**Crystals that contain germanium compared by mean nearest-neighbour distance, formation energy and density**

Below are calculated values of mean nearest-neighbour distance, formation energy and density for 14 crystals that contain germanium. The calculations used PBEsol in VASP 6.6.1. Mean atomic masses are taken from the formulas.

\begin{tabular}{lrrrrr}
\hline
crystal & structure & mean atomic mass (u) & mean nearest-neighbour distance (Å) & formation energy (eV/atom) & density (g/cm³) \\
\hline
SiGe2P4 & P2\_1/m & 42.46 & 2.29 & 0.1936 & 3.15 \\
K3AuSi3Ge & Pmn2\_1 & 58.89 & 2.75 & -0.1805 & 3.40 \\
SiGe & zinc blende & 50.36 & 2.40 & 0.0153 & 3.94 \\
Si8Ge7C & F-43m & 46.57 & 2.26 & 0.1412 & 3.94 \\
Si6GeSn3 & R3m & 59.73 & 2.45 & 0.1364 & 4.08 \\
SiGeSnCO8 & Imm2 & 29.95 & 1.58 & -1.5979 & 4.24 \\
ZnGeO2 & P4/nmm & 42.50 & 2.05 & -1.0975 & 4.84 \\
ZrSi2GeO8 & P2/m & 29.00 & 1.83 & -2.6096 & 5.11 \\
SiGe3Sn3C & P3m1 & 76.76 & 2.41 & 0.5269 & 5.41 \\
Ni2Si3Ge & Pn-3m & 45.71 & 2.37 & -0.3677 & 5.57 \\
Mo3Ge5Sn2 & I-4m2 & 88.84 & 2.51 & 0.5444 & 6.42 \\
Ga2Ge2Te5 & P-3m1 & 102.52 & 2.80 & -0.1342 & 6.53 \\
ScNbGe4 & F222 & 71.40 & 2.67 & -0.4897 & 7.14 \\
W3MoSi5Ge3 & P4mm & 83.82 & 2.61 & -0.3208 & 9.99 \\
\hline
\end{tabular}

The largest mean nearest-neighbour distance here is 2.80 Å, for Ga2Ge2Te5. The smallest is 1.58 Å, for SiGeSnCO8. The mean nearest-neighbour distance and the mean atomic mass tend to rise together. Some crystals do not follow this. Compare K3AuSi3Ge with SiGe3Sn3C. The mean nearest-neighbour distance of K3AuSi3Ge is larger, at 2.75 Å versus 2.41 Å. Its mean atomic mass, at 58.89 u versus 76.76 u, is lower all the same. A similar mean nearest-neighbour distance does not mean a similar mean atomic mass. SiGe3Sn3C has 2.41 Å and 76.76 u, while Ni2Si3Ge has 2.37 Å and 45.71 u.